### Computed minimum direct gap, electron affinity and ionisation energy for films that contain indium

Here we collect minimum direct gap, electron affinity and ionisation energy of 10 films that contain indium, each value calculated with PBE using GPAW with local orbitals.

\begin{tabular}{lrrrrr}
\hline
crystal & crystal structure & film & minimum direct gap (eV) & electron affinity (eV) & ionisation energy (eV) \\
\hline
Ga2In3As5(010) & Cm & 6.4 Å & 0.8 & 4.37 & 4.858 \\
In2SbP(11-20) & R3m & 6.7 Å & 0.7 & 4.29 & 4.758 \\
InCuO2(11-20) & R-3m & 5.0 Å & 0.3 & 4.26 & 4.552 \\
In2Se3(100) & Imm2 & 10.4 Å & 1.2 & 4.22 & 5.356 \\
GaIn2Sb3(100) & I-4m2 & 6.9 Å & 0.4 & 4.18 & 4.415 \\
NaInF4(11-20) & R-3m & 7.8 Å & 4.1 & 4.10 & 8.090 \\
AlGaIn2As4(010) & Cm & 10.5 Å & 0.9 & 3.98 & 4.896 \\
InAs(110) & zinc blende & 8.7 Å & 0.9 & 3.93 & 4.807 \\
AlInSbP(11-20) & R3m & 8.5 Å & 1.0 & 3.83 & 4.771 \\
In2Sb2Te5Se(010) & Cm & 4.3 Å & 1.6 & 3.39 & 5.013 \\
\hline
\end{tabular}

The minimum direct gap spans from 0.3 eV for InCuO2(11-20) to 4.1 eV for NaInF4(11-20). The ionisation energy and the minimum direct gap tend to rise together here: a higher ionisation energy usually comes with a larger minimum direct gap. Not every pair follows the pattern. For Ga2In3As5(010) and AlInSbP(11-20), the ionisation energies are 4.858 eV and 4.771 eV, so Ga2In3As5(010) has the higher ionisation energy, yet the minimum direct gaps are 0.8 eV and 1.0 eV, and the minimum direct gap of Ga2In3As5(010) is the smaller one.